Computed substitution energy and density of states near the Fermi level across gallium-doped crystals

Calculations with PBE+D3(BJ) in GPAW gave the substitution energy and density of states near the Fermi level shown here. The set covers 8 gallium-doped crystals.

| crystal | crystal structure | defect | substitution energy (eV) | DOS within 0.4 eV of the Fermi level (states/eV per atom) |
|---|---|---|---|---|
| Pt3Se4S2 | P-3m1 | Ga-doped, cell of 36 atoms | -0.350 | 0.206 |
| HfSnTe2S2 | P3m1 | Ga-doped, −0.5% biaxial strain in the (0001) plane, cell of 24 atoms | -0.257 | 0.286 |
| TaSnSe4 | P2/m | Ga-doped, cell of 24 atoms | -0.039 | 0.326 |
| NbSnS4 | P-3m1 | Ga-doped, cell of 24 atoms | 0.063 | 0.438 |
| NbW2MoSe8 | Pmm2 | Ga-doped, cell of 24 atoms | 2.854 | 0.332 |
| VWS4 | P-6m2 | Ga-doped, cell of 24 atoms | 3.568 | 0.363 |
| TaWSe2S2 | P-6m2 | Ga-doped, cell of 24 atoms | 3.701 | 0.302 |
| TaMoS4 | P-6m2 | Ga-doped, cell of 24 atoms | 4.308 | 0.577 |

In most cases, where the substitution energy is higher, the density of states near the Fermi level is higher. The trend fails for Ga-doped TaWSe2S2 against Ga-doped NbSnS4. Substitution energy: 3.701 eV and 0.063 eV. Density of states near the Fermi level: 0.302 states/eV per atom and 0.438 states/eV per atom. The density of states near the Fermi level of Ga-doped TaWSe2S2 is lower despite the higher substitution energy.

Each defect is neutral. Its energy counts atoms as exchanged with the pure elements.